# Table of crystals that contain lead with their elastic constant C11 and shear modulus

Calculations with PBEsol, run in VASP, provide the elastic constant C11 and shear modulus of the 9 crystals that contain lead in the table below. The formula alone fixes the mean atomic mass, so this column does not depend on the calculations.

```
crystal,structure,C11 (GPa),shear modulus (GPa),mean atomic mass (u)
Li3Pb,Fm-3m,37.0,18.37,57.00
CdPb3S4,R-3m,96.8,26.76,107.78
CdPb3Se4,R-3m,87.1,24.14,131.24
Ni3Pb,Cu3Au type,241.7,72.33,95.82
KPb2PCl2,P-6m2,49.1,15.49,92.56
CaGe2PbO6,Fm-3m,308.8,118.84,48.85
KPbCl3,cubic perovskite,59.9,8.73,70.53
SiPb,NiAs type,67.1,18.61,117.64
CsPbCl3,cubic perovskite,59.2,10.04,89.29
```

When we move to crystals whose elastic constant C11 is higher, the shear modulus mostly becomes higher too. The tendency does not hold for KPbCl3 and Li3Pb. Although KPbCl3 has a higher elastic constant C11 (59.9 GPa against 37.0 GPa), its shear modulus is lower than that of Li3Pb (8.73 GPa against 18.37 GPa). On average, the shear modulus is 11.42 GPa for the 3 crystals that contain chlorine and 46.51 GPa for the rest. The lowest shear modulus belongs to KPbCl3 (8.73 GPa), the highest shear modulus to CaGe2PbO6 (118.84 GPa).